# A table of crystals that contain antimony with their mean nearest-neighbour distance and maximum zone-centre phonon frequency without LO shift

We calculated the mean nearest-neighbour distance and maximum zone-centre phonon frequency without LO shift of 8 crystals that contain antimony with r2SCAN+D4 in VASP 6.6.1, and the table collects the results.

| crystal | structure | mean nearest-neighbour distance (Å) | max. phonon at Γ, no LO shift (cm⁻¹) |
|---|---|---|---|
| AuSb2 | fluorite | 2.9472 | 99 |
| CsCdSb | P4/nmm | 3.2516 | 140 |
| GaInSb2 | P-4m2 | 2.7071 | 206 |
| GaInSb2 | P3m1 | 2.6992 | 210 |
| BiSbTe2S | R3m | 2.9280 | 213 |
| AlSb | wurtzite | 2.6656 | 329 |
| GaAlSb2 | P-4m2 | 2.6555 | 334 |
| InB3Sb4 | P-43m | 2.3971 | 523 |

The mean nearest-neighbour distance and the maximum zone-centre phonon frequency without LO shift tend to move in opposite directions: a larger mean nearest-neighbour distance usually means a lower maximum zone-centre phonon frequency without LO shift. For CsCdSb and AuSb2, the mean nearest-neighbour distance is 3.2516 Å and 2.9472 Å, and the maximum zone-centre phonon frequency without LO shift is 140 cm⁻¹ and 99 cm⁻¹. Here the crystal with the larger mean nearest-neighbour distance has the higher maximum zone-centre phonon frequency without LO shift, against the tendency. The highest maximum zone-centre phonon frequency without LO shift belongs to InB3Sb4, at 523 cm⁻¹. The lowest belongs to AuSb2, at 99 cm⁻¹.